Calculated band gap and effective hole mass of crystals that contain germanium

All entries in the table come from r2SCAN calculations in the unnamed code and give the band gap and effective hole mass of 7 crystals that contain germanium.

| crystal | structure | band gap (eV) | hole mass (mₑ) |
|---|---|---|---|
| ZrGe2O6 | P-31m | 4.1 | 1.92 |
| ZnAu2GeTe2Se2 | P1 | 1.4 | 0.53 |
| Zr3GeO8 | Pmmm | 1.6 | 1.05 |
| MgGePN | P3m1 | 1.7 | 0.36 |
| Si3Ge11 | Cm | 0.7 | 0.11 |
| Zn4SiGeSn2O12 | R3 | 2.5 | 2.41 |
| Si3Ge4SnC8 | Fmm2 | 1.9 | 0.42 |

The largest band gap in the table belongs to ZrGe2O6 (4.1 eV), the smallest band gap to Si3Ge11 (0.7 eV). In most cases, the larger the band gap, the larger the effective hole mass. The trend does not hold for MgGePN and ZnAu2GeTe2Se2, among others: MgGePN has the larger band gap of the two (1.7 eV against 1.4 eV) but a smaller effective hole mass (0.36 mₑ against 0.53 mₑ). Averaged over the 3 crystals that contain oxygen, the band gap is 2.7 eV, against 1.4 eV for the rest.